Table of substitution energy, change in volume per atom, density of states near the Fermi level and distance to the site's neighbours for point defects in crystals that contain sulfur

All 14 point defects in crystals that contain sulfur in the table were run through VASP 6.6.1 with PBE+D3(BJ) to obtain their substitution energy, change in volume per atom, density of states near the Fermi level and distance to the site's neighbours.

| crystal | crystal structure | defect | substitution energy (eV) | change in volume (%) | DOS within 0.4 eV of the Fermi level (states/eV per atom) | mean distance to neighbours (Å) |
|---|---|---|---|---|---|---|
| NbSnSe2S2 | P3m1 | N-doped, cell of 24 atoms | 1.009 | −0.023 | 0.33 | 2.03 |
| Hf2Te2SeS | P3m1 | Nb-doped, cell of 36 atoms | 1.276 | −1.171 | 0.28 | 2.82 |
| NbWS4 | P-6m2 | V-doped, cell of 24 atoms | 0.507 | −1.407 | 0.34 | 2.37 |
| HfTiSn2S8 | Cm | Sb-doped, cell of 24 atoms | 0.341 | 0.510 | 0.14 | 2.58 |
| Ta2PdS6 | C2/m | P-doped, cell of 27 atoms | 1.882 | −0.542 | 0.22 | 2.52 |
| TiMoTe2S2 | P3m1 | Sn-doped, cell of 24 atoms | 3.211 | 2.654 | 0.39 | 2.53 |
| TiMoSe2S2 | P-6m2 | In-doped, cell of 24 atoms | 3.793 | 2.444 | 0.34 | 2.59 |
| Sn2Te2SeS | P3m1 | Cl-doped, cell of 24 atoms | −1.312 | −0.420 | 0.34 | 2.84 |
| NbMoSe3S | P3m1 | Br-doped, cell of 24 atoms | 0.247 | −0.828 | 0.39 | 2.58 |
| Nb2Mo2Se7S | P3m1 | Te-doped, cell of 36 atoms | 0.588 | 0.880 | 0.39 | 2.71 |
| VBiS4 | P-6m2 | Cd-doped, cell of 24 atoms | 0.154 | −5.085 | 0.75 | 2.63 |
| Zr2Te2SeS | P3m1 | As-doped, cell of 24 atoms | 1.007 | 0.514 | 0.39 | 2.62 |
| NbSnS4 | P-3m1 | Te-doped, cell of 24 atoms | 0.958 | 2.828 | 0.31 | 2.82 |
| VWSe2S2 | P-6m2 | Bi-doped, cell of 24 atoms | 1.439 | 1.329 | 0.38 | 2.89 |

Of all entries, Cd-doped VBiS4 comes out with the highest density of states near the Fermi level (0.75 states/eV per atom) and Sb-doped HfTiSn2S8 with the lowest density of states near the Fermi level (0.14 states/eV per atom). Plotted against each other, substitution energy and density of states near the Fermi level scatter without a clear trend in this set.

Neutral defects throughout, and the energies assume atoms are exchanged with the pure elements.